Minimum direct gap, formation energy and effective electron mass for crystals that contain oxygen

This table holds calculated minimum direct gap, formation energy and effective electron mass for 10 crystals that contain oxygen. The method was r2SCAN, and the program was GPAW. The column of mean atomic mass needs no calculation. The formula fixes it.

| crystal | mean atomic mass (u) | minimum direct gap (eV) | formation energy (eV/atom) | electron mass (mₑ) |
|---|---|---|---|---|
| LaTaPb2O6 (Fm-3m) | 83.03 | 2.05 | -2.357 | 0.31 |
| Ta2O5 (C2/c) | 63.13 | 3.81 | -3.081 | 2.03 |
| YInCd2O5 (P6_3/mmc) | 56.50 | 1.43 | -2.090 | 0.27 |
| HfCdMoO6 (P312) | 53.65 | 2.69 | -2.420 | 1.43 |
| ZrHfSn2O8 (P2) | 52.93 | 3.86 | -2.792 | 0.43 |
| BaMgTe2O7 (Ama2) | 48.08 | 2.73 | -2.006 | 1.02 |
| ZnO (zinc blende) | 40.69 | 1.14 | -1.623 | 0.18 |
| TiO2 (P3_221) | 26.62 | 4.01 | -3.161 | 1.22 |
| Na2ZnSiO4 (Pc) | 25.43 | 4.09 | -2.308 | 0.43 |
| AlPO4 (I-4) | 20.33 | 6.52 | -2.780 | 0.55 |

Of all entries, Ta2O5 shows the largest effective electron mass, 2.03 mₑ. At the other end is ZnO, with 0.18 mₑ. A higher formation energy usually goes with a smaller effective electron mass in this table. Compare BaMgTe2O7 and LaTaPb2O6. BaMgTe2O7 has the higher formation energy, -2.006 eV/atom against -2.357 eV/atom. Its effective electron mass, 1.02 mₑ, is still larger than the 0.31 mₑ of LaTaPb2O6.